Density and density of states near the Fermi level across crystals of two elements

This covers 6 crystals of two elements. The density and density of states near the Fermi level in the table were all obtained from r2SCAN+D3(BJ) calculations in VASP.

| crystal | structure | density (g/cm³) | DOS within 0.2 eV of the Fermi level (states/eV per atom) |
|---|---|---|---|
| KO3 | I4/mcm | 1.5 | 3.365 |
| SbAs | R3m | 6.4 | 0.064 |
| BiI | zinc blende | 5.4 | 1.246 |
| SnC | rock salt | 8.2 | 0.377 |
| InTe | NiAs type | 6.7 | 0.303 |
| WSe3 | ReO3 type | 5.9 | 0.692 |

Crystals with a higher density mostly have a lower density of states near the Fermi level, though not in every case. SnC doesn't fit that tendency. Its density is higher than that of SbAs (8.2 g/cm³ against 6.4 g/cm³), yet its density of states near the Fermi level is higher (0.377 states/eV per atom against 0.064 states/eV per atom). The density ranges from 1.5 g/cm³ for KO3 up to 8.2 g/cm³ for SnC.